# Lattice parameter a and Young's modulus of crystals of space group P31m

Listed here are 13 crystals of space group P31m together with their lattice parameter a and Young's modulus, which were obtained from PET-OMat-S+D3(BJ) calculations in UPET 0.3.1. The mean atomic mass is not a calculated result but follows directly from the chemical formula.

| crystal | a (Å) | mean atomic mass (u) | Young's modulus (GPa) |
|---|---|---|---|
| Al2Ga9InN12 | 5.561 | 40.18 | 268.8 |
| Zr2TiZn3N6 | 5.567 | 42.54 | 180.8 |
| B6Sb5P | 6.223 | 58.72 | 215.9 |
| Hf3SeS5 | 6.282 | 86.08 | 62.6 |
| Al5GaIn6Se6S6 | 6.585 | 64.99 | 44.8 |
| Sn3Se5S | 6.615 | 87.01 | 49.5 |
| Ga3In3SbP5 | 7.057 | 69.19 | 89.3 |
| Mg3Zn3TeSe5 | 7.179 | 65.96 | 49.5 |
| Al3In3SbAs3P2 | 7.189 | 69.49 | 79.0 |
| Al3Tl3SbAs2P3 | 7.251 | 88.22 | 71.7 |
| Al3In3Sb2As3P | 7.341 | 77.06 | 72.0 |
| Cd6Te2SeS3 | 7.495 | 92.07 | 32.9 |
| Mg5Cd6HgTe6S6 | 7.507 | 81.44 | 34.2 |

Moving to entries with a higher Young's modulus, one usually finds that the mean atomic mass is lower. An exception is Al3Tl3SbAs2P3: its Young's modulus (71.7 GPa) is higher than that of Al5GaIn6Se6S6 (44.8 GPa), yet its mean atomic mass, 88.22 u, is higher than that of Al5GaIn6Se6S6 (64.99 u). At the upper end of the range of Young's modulus lies Al2Ga9InN12 with 268.8 GPa, and at the lower end Cd6Te2SeS3 with 32.9 GPa. Splitting the table into the 5 crystals that contain sulfur and the rest gives mean values of Young's modulus of 44.8 GPa and 128.4 GPa, respectively.